The table lists the surface energy and mean nearest-neighbour distance of 8 films that contain gallium, calculated with CHGNet 0.3.0+D3(BJ) in the chgnet package.

```
crystal            crystal structure    film  surface energy (J/m²)  mean nearest-neighbour distance (Å)
Al2Ga2SbAsP2(010)                 Cm  10.0 Å                  0.618                                 2.38
AlGa4InN6(010)                    Cm   4.9 Å                  1.376                                 1.90
GaP(110)                 zinc blende   7.7 Å                  0.674                                 2.33
Ga2Se3(0001)                  P6_122   9.6 Å                  0.250                                 2.41
Al2GaAsP2(11-20)                P3m1   5.9 Å                  0.747                                 2.35
Ga2O3(0001)                     R-3c   4.5 Å                  0.904                                 1.84
Al4GaAs5(100)                   Imm2   8.0 Å                  0.644                                 2.42
Ga3AlAs4(11-20)                 P3m1   8.1 Å                  0.513                                 2.43
```

Crystals with a higher surface energy tend to have a smaller mean nearest-neighbour distance. AlGa4InN6(010) and Ga2O3(0001) run against this tendency. The surface energy of AlGa4InN6(010) is higher (1.376 J/m² against 0.904 J/m²), yet its mean nearest-neighbour distance is larger (1.90 Å against 1.84 Å).